### Young's modulus, heat capacity at 300 K and Debye temperature of crystals of space group I-4

Here we report the Young's modulus, heat capacity at 300 K and Debye temperature for 12 crystals of space group I-4, all calculated with PET-OMAD-S using UPET 0.3.1.

| crystal | Young's modulus (GPa) | isobaric heat capacity at 300 K (J/(K·mol of atoms)) | elastic Debye temperature (K) |
|---|---|---|---|
| In2CdSe4 | 40.55 | 24.1 | 185.26 |
| Ga2HgSe4 | 49.10 | 23.9 | 200.33 |
| Ga2CdSe4 | 50.29 | 23.8 | 218.03 |
| AlInCdSe4 | 44.54 | 23.6 | 206.06 |
| HgAl2Se4 | 49.44 | 23.2 | 215.39 |
| Al2CdSe4 | 50.38 | 23.0 | 236.68 |
| Al2CuAgS4 | 66.76 | 21.9 | 317.43 |
| BaW2PbO8 | 59.63 | 20.0 | 230.96 |
| SrMo2PbO8 | 74.53 | 19.9 | 300.03 |
| BaSrMo2O8 | 72.73 | 19.7 | 318.72 |
| Sr2WMoO8 | 82.39 | 19.5 | 324.85 |
| BAsO4 | 103.88 | 15.1 | 508.62 |

The data show a tendency for the Young's modulus to follow the Debye temperature, so crystals with a higher Debye temperature mostly show a higher Young's modulus. AlInCdSe4 breaks the pattern relative to Ga2HgSe4. Its Debye temperature is higher (206.06 K against 200.33 K), while its Young's modulus is lower (44.54 GPa against 49.10 GPa). BAsO4 has the highest Debye temperature in the table, at 508.62 K, and In2CdSe4 has the lowest, at 185.26 K.